### Calculated change in volume per atom, distance to the site's neighbours and substitution energy for point defects in crystals that contain gallium

What follows is a table of change in volume per atom, distance to the site's neighbours and substitution energy for 11 point defects in crystals that contain gallium, computed with PBEsol in VASP.

| crystal | crystal structure | defect | change in volume (%) | mean distance to neighbours (Å) | substitution energy (eV) |
|---|---|---|---|---|---|
| Al3Ga | Cmmm | Ge-doped, cell of 32 atoms | 0.44 | 2.878 | 0.32 |
| GaP | zinc blende | Sb-doped, cell of 32 atoms | 2.24 | 2.561 | 1.00 |
| AlGa2As2N | Imm2 | Sn-doped, cell of 30 atoms | 2.08 | 2.550 | 1.12 |
| Li2GaIr | F-43m | Si-doped, cell of 32 atoms | -0.82 | 2.502 | -0.68 |
| Ga5InAs4P2 | P3m1 | Zn-doped, cell of 36 atoms | -0.50 | 2.420 | 0.48 |
| Ga5BP6 | P3m1 | S-doped, cell of 36 atoms | 0.22 | 2.401 | 0.40 |
| AlGaIn2O6 | P-6m2 | Pb-doped, cell of 30 atoms | 2.07 | 2.322 | 2.53 |
| Ga3AlN4 | P3m1 | P-doped, cell of 32 atoms | 4.29 | 2.181 | 3.16 |
| Al4GaN5 | R3m | In-doped, cell of 40 atoms | 1.73 | 2.081 | 1.90 |
| AlGa2InO6 | R3 | Ti-doped, cell of 40 atoms | -0.77 | 2.059 | -2.65 |
| GaAl3N4 | P-43m | C-doped, cell of 32 atoms | 1.08 | 1.957 | 4.84 |

For Si-doped Li2GaIr the change in volume per atom is -0.82 %, the smallest in the set, whereas P-doped Ga3AlN4 reaches 4.29 %, the largest. By and large, the change in volume per atom is larger for crystals whose substitution energy is higher. An exception shows up with C-doped GaAl3N4, whose substitution energy of 4.84 eV is higher than that of Sb-doped GaP (1.00 eV). Its change in volume per atom, 1.08 %, is nonetheless smaller than the 2.24 % of Sb-doped GaP. There is also a mismatch between Zn-doped Ga5InAs4P2 and Ge-doped Al3Ga. With 0.48 eV, Zn-doped Ga5InAs4P2 has a higher substitution energy than Ge-doped Al3Ga at 0.32 eV, and still the change in volume per atom of Zn-doped Ga5InAs4P2, -0.50 %, is smaller than the 0.44 % found for Ge-doped Al3Ga. The 4 crystals that contain nitrogen have a mean change in volume per atom of 2.29 %, the others one of 0.41 %.

All defects here are neutral, with energies given for atoms exchanged with the pure elements.